## Table of Fermi velocity and density of states near the Fermi level for crystals of space group F-43m that contain platinum

The table holds calculated Fermi velocity and density of states near the Fermi level for 13 crystals of space group F-43m that contain platinum. The method was r2SCAN, and the program was VASP 6.6.1. The mean atomic mass does not come from the calculations. It is found from the formula alone.

| crystal | mean atomic mass (u) | mean Fermi velocity (×10⁵ m/s) | DOS within 0.2 eV of the Fermi level (states/eV per atom) |
|---|---|---|---|
| Li2GaPt | 69.67 | 9.11 | 0.32 |
| Li2PtSb | 82.68 | 8.54 | 0.29 |
| TiAlCuPt | 83.37 | 2.72 | 0.36 |
| Fe2PtSi | 83.71 | 5.86 | 0.36 |
| GaFe2Pt | 94.12 | 4.75 | 0.50 |
| NbAlCuPt | 94.63 | 4.21 | 0.55 |
| Zn2GaPt | 98.89 | 11.47 | 0.23 |
| Fe2PtSn | 106.37 | 5.80 | 0.40 |
| LiCdPtSn | 108.28 | 10.22 | 0.26 |
| ScInPdPt | 115.32 | 7.09 | 0.44 |
| GaAg2Pt | 120.14 | 11.05 | 0.31 |
| Fe2PtPb | 128.49 | 5.24 | 0.48 |
| AgAu2Pt | 174.22 | 9.48 | 0.31 |

NbAlCuPt has the highest density of states near the Fermi level in the table, 0.55 states/eV per atom. The lowest density of states near the Fermi level belongs to Zn2GaPt, with 0.23 states/eV per atom. There is a trend. A higher density of states near the Fermi level tends to go with a lower Fermi velocity. The trend fails for Fe2PtPb and TiAlCuPt. Their density of states near the Fermi level values are 0.48 states/eV per atom and 0.36 states/eV per atom. Their Fermi velocity values are 5.24 ×10⁵ m/s and 2.72 ×10⁵ m/s. The Fermi velocity of Fe2PtPb is higher, although its density of states near the Fermi level is higher. Now group the crystals. Those that contain lithium number 3. Their density of states near the Fermi level averages 0.29 states/eV per atom, against 0.39 states/eV per atom for the others.